Mean nearest-neighbour distance and band gap computed for films with (010) faces that contain chlorine

Below are mean nearest-neighbour distance and band gap of 7 films with (010) faces that contain chlorine. All values were calculated with PBE using Quantum ESPRESSO 7.5.

| crystal | crystal structure | film | mean nearest-neighbour distance (Å) | band gap (eV) |
|---|---|---|---|---|
| Cs2BrCl(010) | C2/m | 12.8 Å | 3.4941 | 3.81 |
| CaCl2(010) | Pnnm | 9.7 Å | 2.7041 | 5.24 |
| Y2Cl3(010) | C2/m | 7.7 Å | 2.6761 | 0.21 |
| Na2MnCl4(010) | Pbam | 18.1 Å | 2.5947 | 2.12 |
| Cu2ICl(010) | Pmc2_1 | 21.0 Å | 2.4259 | 0.81 |
| Bi4PClO4(010) | C2/m | 3.9 Å | 2.2477 | 1.20 |
| BaCSNCl(010) | P2_1/m | 4.6 Å | 1.9571 | 4.21 |

The mean nearest-neighbour distance ranges from 1.9571 Å for BaCSNCl(010) to 3.4941 Å for Cs2BrCl(010). In this set, band gap shows no clear dependence on mean nearest-neighbour distance. A pair close in mean nearest-neighbour distance is CaCl2(010) and Y2Cl3(010) (2.7041 Å, 2.6761 Å). Their band gaps are 5.24 eV and 0.21 eV.